## Log entry, point defects in crystals that contain oxygen: maximum gap near the Fermi level and maximum atomic spin moment

This table holds the maximum gap near the Fermi level and maximum atomic spin moment for 13 point defects in crystals that contain oxygen. None of it is measured: the numbers were computed with PBE, using CP2K 2026.2. The crystal structures were relaxed beforehand with r2SCAN, not with the method used for these values.

```
crystal,crystal structure,defect,max. gap near the Fermi level (eV),max. spin moment of an atom (μB)
MgCr2O4,I4_1/amd,"O vacancy, cell of 27 atoms",1.20,3.179
GaCuW2O8,P2,12.5% N,1.34,0.676
ZnCr2O4,I4_1/amd,"O interstitial, cell of 29 atoms",1.44,2.969
HfGe2SnO8,I-4,"Ge vacancy (site 1 of 2), cell of 23 atoms",1.78,0.816
Sc2AlGaO6,Cm,"N-doped, cell of 40 atoms",1.82,0.708
Mg2ZrO4,I-42d,12.5% N,1.83,0.888
SrCaO2,R-3m,"N-doped, cell of 28 atoms",2.04,0.914
YAlO3,R32,"Sn-doped, cell of 40 atoms",2.07,0.608
Na3ClO,Pm-3m,"Se-doped, cell of 40 atoms",2.22,0.275
MgO,rock salt,"far pair of N dopants, cell of 32 atoms",3.81,0.801
SiGe3O8,C2,"Al-doped, cell of 24 atoms",3.96,0.216
Na2MoO4,spinel,"Nb-doped, cell of 28 atoms",4.02,0.237
ZrHfO4,I4_1/a,"Y-doped, cell of 24 atoms",4.28,0.129
```

The maximum atomic spin moment ranges from 0.129 μB for Y-doped ZrHfO4 up to 3.179 μB for the O vacancy in MgCr2O4. The maximum gap near the Fermi level and the maximum atomic spin moment mostly move in opposite directions here, with a few crystals out of step. Take N-doped SrCaO2 (maximum gap near the Fermi level 2.04 eV, maximum atomic spin moment 0.914 μB) and GaCuW2O8 with 12.5% N (maximum gap near the Fermi level 1.34 eV, maximum atomic spin moment 0.676 μB). The first has the larger maximum gap near the Fermi level, but its maximum atomic spin moment is larger, which goes against the trend. Averaged over the 3 crystals that contain magnesium, the maximum atomic spin moment is 1.623 μB, compared with 0.755 μB for the remaining ones.